Results for crystals of three elements: maximum atomic spin moment and band gap

Here we have 8 crystals of three elements. Their maximum atomic spin moment and band gap were computed with HSE06, using VASP. The structures used here had already been relaxed with PBEsol. The mean atomic mass column is not a result of the calculations but follows from the formula.

| crystal | structure | max. spin moment of an atom (μB) | band gap (eV) | mean atomic mass (u) |
|---|---|---|---|---|
| Cr2SbTe | P-6m2 | 3.67 | 0.00 | 88.3 |
| NbCrN2 | P4/mmm | 2.96 | 0.00 | 43.2 |
| FeNiPd2 | P2/m | 3.45 | 0.00 | 81.8 |
| TaCrN2 | P4/mmm | 2.94 | 0.00 | 65.2 |
| SrMnO3 | I4/mcm | 2.82 | 1.82 | 38.1 |
| Cr2CdS4 | spinel | 3.11 | 1.84 | 49.2 |
| Al2NiS4 | C2/m | 1.46 | 2.50 | 34.4 |
| LaCrO3 | R-3c | 2.80 | 4.48 | 47.8 |

On the whole, a crystal with a larger band gap usually has a smaller maximum atomic spin moment. Look at Cr2CdS4 and TaCrN2 to see that the rule is not strict: Cr2CdS4 has a larger band gap (1.84 eV against 0.00 eV), but a larger maximum atomic spin moment (3.11 μB against 2.94 μB).